## Computed volume per atom, density, shear modulus and longitudinal speed of sound of selected crystals that contain strontium

Below are the volume per atom, density, shear modulus and longitudinal speed of sound of 17 crystals that contain strontium. None of these values is measured: each was calculated with PET-OMat-S+D3(BJ), using UPET.

```
crystal             volume per atom (Å³)  density (g/cm³)  shear modulus (GPa)  longitudinal speed of sound (km/s)
Cs5Sr2Bi3 (I4/mmm)                 50.26             4.85                 7.58                               2.212
Cs5Sr2Sb3 (I4/mmm)                 47.77             4.19                 8.54                               2.553
CsSrI2Cl (Pm)                      45.98             3.68                 5.57                               2.492
SrTe2 (Pa-3)                       39.76             4.77                 4.22                               2.573
Cs5SrCaP3 (I-4m2)                  37.60             3.91                11.06                               3.029
Sr3AsCl3 (Pm-3m)                   31.64             3.33                22.57                               4.425
Sr2P2CCl2 (C2/m)                   26.49             2.87                 7.68                               3.898
Sr3NCl3 (Pm-3m)                    26.36             3.45                30.43                               4.988
SrMgSe2 (R-3m)                     24.69             4.54                30.65                               4.578
SrAlInS4 (Ama2)                    24.07             3.53                22.91                               4.421
Sr2Al3InS8 (Pm)                    23.50             3.17                24.24                               4.767
SrScGeH (P-6m2)                    20.23             4.23                29.81                               4.708
SrBiClO2 (Cmcm)                    20.02             6.04                20.62                               3.421
Sr6GeO8 (Fm-3m)                    16.86             4.77                56.11                               5.908
SrH2 (fluorite)                    16.30             3.04                28.57                               4.935
SrCaH4 (P4/mmm)                    14.56             2.50                32.64                               5.775
SrCaH4 (P4/nmm)                    14.55             2.50                30.79                               5.703
```

Of the crystals in the table, Sr6GeO8 has the highest shear modulus (56.11 GPa) and SrTe2 the lowest shear modulus (4.22 GPa). On the whole, the longitudinal speed of sound is higher where the shear modulus is higher. Compare SrMgSe2 with SrH2: SrMgSe2 has the higher shear modulus (30.65 GPa against 28.57 GPa) but the lower longitudinal speed of sound (4.578 km/s against 4.935 km/s). Compare Cs5Sr2Bi3 and Sr2P2CCl2. Their shear moduli are close, 7.58 GPa and 7.68 GPa, yet their longitudinal speeds of sound are not: 2.212 km/s for Cs5Sr2Bi3 against 3.898 km/s for Sr2P2CCl2.